The lattice parameter c, band gap and volume per atom of crystals of space group R-3m that contain fluorine

Below are 6 crystals of space group R-3m that contain fluorine. For each, the lattice parameter c, band gap and volume per atom were calculated. The calculations used PBE+D4 in CP2K 2026.2. With PBE+D4, calculated band gaps tend to be too small.

```
crystal     c (Å)  band gap (eV)  volume per atom (Å³)
BaCdCl2F2  20.393            2.9                  25.0
CaCdF4     19.100            4.2                  13.8
CsNaF2     19.097            5.4                  20.2
BaHgCl2F2  19.061            1.9                  26.1
RbNaF2     18.379            5.6                  17.9
KNaF2      17.647            6.0                  16.1
```

Where the volume per atom is larger, the band gap is mostly smaller. Check RbNaF2 and CaCdF4 for yourself. RbNaF2 has the larger volume per atom (17.9 Å³, against 13.8 Å³ for CaCdF4), yet its band gap (5.6 eV) is larger than that of CaCdF4 (4.2 eV). BaHgCl2F2 has the largest volume per atom in the table, at 26.1 Å³. CaCdF4 has the smallest, at 13.8 Å³.